# Table of band gap, bulk modulus and formation energy for crystals that contain oxygen

This table lists the band gap, bulk modulus and formation energy of 13 crystals that contain oxygen. All values were calculated with PBEsol in the unnamed plane-wave code.

```
crystal          structure  band gap (eV)  bulk modulus (GPa)  formation energy (eV/atom)
TiO2              P4_2/mnm            1.9               228.1                      -3.114
Ba2Sr3Ta2Nb2O15       P3m1            3.1               129.9                      -3.065
Ba4ZrHfPb2O12       I4/mmm            0.6               142.6                      -2.578
Ta2O5                 Pmmn            2.3               215.6                      -2.877
TiVO4               Pmn2_1            0.0                89.6                      -2.719
Ce3SnO8               C2/m            1.8               188.7                      -2.946
TiO2                rutile            1.9               228.1                      -3.114
Zr3NbO8               Pmmm            0.0               261.7                      -3.193
Sn3CO8                  C2            1.1               114.8                      -1.434
SrReTeO6              P312            0.0                89.4                      -1.773
Sc2AsO                R-3m            0.0               123.2                      -2.032
MgZnO2              Pmn2_1            1.7               120.3                      -2.039
Sr2ScMnO5F            Pmmm            0.0               146.8                      -2.887
```

Crystals with a higher formation energy tend to have a lower bulk modulus. Ta2O5 and Ba2Sr3Ta2Nb2O15 break the pattern. Ta2O5 has the higher formation energy, at -2.877 eV/atom against -3.065 eV/atom. Its bulk modulus, 215.6 GPa, is higher than the 129.9 GPa of Ba2Sr3Ta2Nb2O15. A similar formation energy does not mean a similar bulk modulus. TiO2 (P4_2/mnm) and Ba2Sr3Ta2Nb2O15 show this: -3.114 eV/atom and -3.065 eV/atom for the formation energy, but 228.1 GPa and 129.9 GPa for the bulk modulus.